Mean nearest-neighbour distance and band gap of crystals that contain arsenic

The table lists the mean nearest-neighbour distance and band gap of 12 crystals that contain arsenic, calculated with SCAN in GPAW 26.7.0. The formula alone determines the mean atomic mass given in the table.

| crystal | structure | mean nearest-neighbour distance (Å) | mean atomic mass (u) | band gap (eV) |
|---|---|---|---|---|
| LiZnAs | half-Heusler | 2.5507 | 49 | 1.1 |
| AlInAsP | Pmm2 | 2.4508 | 62 | 1.5 |
| B2AsP | P3m1 | 1.9903 | 32 | 1.3 |
| KSr2AsI2 | P-6m2 | 3.3079 | 91 | 1.3 |
| InAs | zinc blende | 2.6340 | 95 | 0.0 |
| AlAs | wurtzite | 2.4552 | 51 | 2.0 |
| GaAlAs2 | P2/m | 2.4604 | 62 | 0.3 |
| SrMg2As2 | P-3m1 | 2.7790 | 57 | 1.7 |
| BaMg2As2 | P-3m1 | 2.8299 | 67 | 1.4 |
| CaMg2As2 | P-3m1 | 2.7276 | 48 | 1.7 |
| KNa2As | Heusler | 3.1688 | 40 | 1.2 |
| In2SbAs | P-4m2 | 2.7001 | 107 | 0.0 |

Of all entries, KSr2AsI2 has the largest mean nearest-neighbour distance, at 3.3079 Å, and B2AsP the smallest, at 1.9903 Å. Sorting by mean nearest-neighbour distance gives no recognisable order in mean atomic mass. Nearly equal mean nearest-neighbour distance does not mean nearly equal mean atomic mass. For CaMg2As2 and In2SbAs the mean nearest-neighbour distance is 2.7276 Å and 2.7001 Å, the mean atomic mass 48 u and 107 u. Replacing one element by the next one down its group raises the mean nearest-neighbour distance each time: CaMg2As2 2.7276 Å, SrMg2As2 2.7790 Å, BaMg2As2 2.8299 Å.